# Films with (11-20) faces and their density of states near the Fermi level and work function

The table below holds 7 films with (11-20) faces. Its columns give the density of states near the Fermi level and work function. The values come from calculations with HSE06 in the unnamed plane-wave code. The geometries come from an earlier relaxation with r2SCAN.

```
crystal,crystal structure,film,DOS within 0.2 eV of the Fermi level (states/eV per atom),work function (eV)
Mo2O3(11-20),R-3c,9.3 Å,0.1,3.98
RuO3(11-20),P6_322,11.8 Å,0.3,7.00
TiSe(11-20),NiAs type,5.0 Å,0.3,3.76
SrPt2Si(11-20),P6_222,7.2 Å,0.4,3.69
Sc3S2(11-20),R-3m,7.1 Å,0.6,3.01
NbS(11-20),NiAs type,8.1 Å,0.6,3.89
MgSc2N(11-20),P6_3/mmc,4.8 Å,0.7,3.27
```

The highest density of states near the Fermi level in the table is that of MgSc2N(11-20). The lowest is that of Mo2O3(11-20). Crystals with a higher density of states near the Fermi level mostly have a smaller work function. This is a tendency, not a strict rule. One exception is NbS(11-20) against SrPt2Si(11-20). NbS(11-20) has the higher density of states near the Fermi level (0.6 states/eV per atom against 0.4 states/eV per atom). Yet its work function is larger: 3.89 eV against 3.69 eV.